In GPAW, we ran r2SCAN calculations on 10 crystals of space group Pm-3m. The table holds the resulting density, mean nearest-neighbour distance and minimum direct gap. You do not need a calculation for the mean atomic mass: it is determined by the formula alone.

```
crystal   density (g/cm³)  mean nearest-neighbour distance (Å)  mean atomic mass (u)  minimum direct gap (eV)
ScAl3N4              4.10                               2.0969                 22.74                    2.610
Mg3ZnO4              4.45                               2.1135                 25.29                    4.282
Ca3GeO               3.31                               2.5531                 41.77                    0.267
Ca3SnO               3.76                               2.6133                 50.99                    0.186
Ca3PbO               5.01                               2.6231                 68.69                    0.242
Ca3AsF3              2.71                               2.6825                 36.02                    2.727
Mg4TeSe3             4.35                               2.8043                 57.72                    1.863
K3BrO                2.54                               2.8090                 42.64                    1.383
Rb3AuO               4.66                               2.9839                 93.87                    0.368
Ca4TeSe3             3.90                               3.0335                 65.60                    2.359
```

On the whole, the mean nearest-neighbour distance rises with the mean atomic mass: where the mean atomic mass is higher, the mean nearest-neighbour distance is mostly larger too. Not every pair fits. Take Ca3PbO (mean atomic mass 68.69 u, mean nearest-neighbour distance 2.6231 Å) and K3BrO (mean atomic mass 42.64 u, mean nearest-neighbour distance 2.8090 Å): Ca3PbO has the higher mean atomic mass, yet its mean nearest-neighbour distance is smaller. Of all crystals in the table, Ca4TeSe3 has the largest mean nearest-neighbour distance (3.0335 Å), and ScAl3N4 has the smallest mean nearest-neighbour distance (2.0969 Å).